Films with (010) faces: ionisation energy and minimum direct gap

The table lists the ionisation energy and minimum direct gap of 12 films with (010) faces, calculated with PBE in CP2K.

| crystal | crystal structure | film | ionisation energy (eV) | minimum direct gap (eV) |
|---|---|---|---|---|
| CsRbAu2Se2(010) | Amm2 | 3.6 Å | 3.74 | 1.203 |
| SrCaH4(010) | – | 14 Å, H at the surface | 3.85 | 3.020 |
| ScInN2(010) | Cmmm | 11.5 Å | 3.86 | 0.713 |
| Al2GaSbAs2(010) | Cm | 8.4 Å | 5.12 | 1.251 |
| AlGaInAs3(010) | Imm2 | 4.2 Å | 5.27 | 1.351 |
| Sr2Ca2H7Cl(010) | – | 14 Å, Cl at the surface | 5.71 | 3.486 |
| Ca2HF3(010) | – | 7 Å, H at the surface | 5.84 | 4.905 |
| ZnGeN2(010) | Pna2_1 | 6.5 Å | 5.96 | 1.687 |
| Zn2CdO3(010) | Imm2 | 5.1 Å | 6.15 | 1.306 |
| HfO2(010) | Pca2_1 | 5.1 Å | 7.27 | 3.751 |
| KCdCl3(010) | Pnma | 4.1 Å | 7.59 | 4.221 |
| SiO2(010) | Cc | 4.4 Å | 8.27 | 5.366 |

The largest minimum direct gap belongs to SiO2(010) (5.366 eV) and the smallest to ScInN2(010) (0.713 eV). Where the minimum direct gap is larger, the ionisation energy is mostly higher too.

SrCaH4(010) and Zn2CdO3(010) go against this: SrCaH4(010) has the larger minimum direct gap (3.020 eV against 1.306 eV), yet its ionisation energy is lower (3.85 eV against 6.15 eV). Sr2Ca2H7Cl(010) and ZnGeN2(010) are a further exception. Sr2Ca2H7Cl(010) has the larger minimum direct gap (3.486 eV against 1.687 eV), yet its ionisation energy of 5.71 eV is lower than that of ZnGeN2(010), which is 5.96 eV. Splitting the table, the 3 crystals that contain calcium average 3.804 eV in minimum direct gap, while the others average 2.317 eV.